# Table of volume per atom, Poisson's ratio and shear modulus for crystals that contain titanium

This table collects the calculated volume per atom, Poisson's ratio and shear modulus of 7 crystals that contain titanium. All values come from LDA calculations carried out in Quantum ESPRESSO 7.5.

<table>
<tr><th>crystal</th><th>volume per atom (Å³)</th><th>Poisson's ratio</th><th>shear modulus (GPa)</th></tr>
<tr><td>Hf3TiB8 (P6/mmm)</td><td>9.250</td><td>0.1355</td><td>265</td></tr>
<tr><td>HfTi2C3 (I4/mmm)</td><td>10.543</td><td>0.2127</td><td>192</td></tr>
<tr><td>TiNiGe (half-Heusler)</td><td>14.159</td><td>0.2671</td><td>96</td></tr>
<tr><td>Ti3RuOs2 (P-3m1)</td><td>13.962</td><td>0.2876</td><td>134</td></tr>
<tr><td>TiN (zinc blende)</td><td>11.510</td><td>0.3304</td><td>87</td></tr>
<tr><td>TiPdGe (half-Heusler)</td><td>16.534</td><td>0.3397</td><td>58</td></tr>
<tr><td>TiRe (CsCl type)</td><td>14.309</td><td>0.3420</td><td>92</td></tr>
</table>

Crystals with a higher Poisson's ratio tend to have a lower shear modulus. Ti3RuOs2 is an exception: its Poisson's ratio is higher than that of TiNiGe (0.2876 against 0.2671), yet its shear modulus is higher (134 GPa against 96 GPa).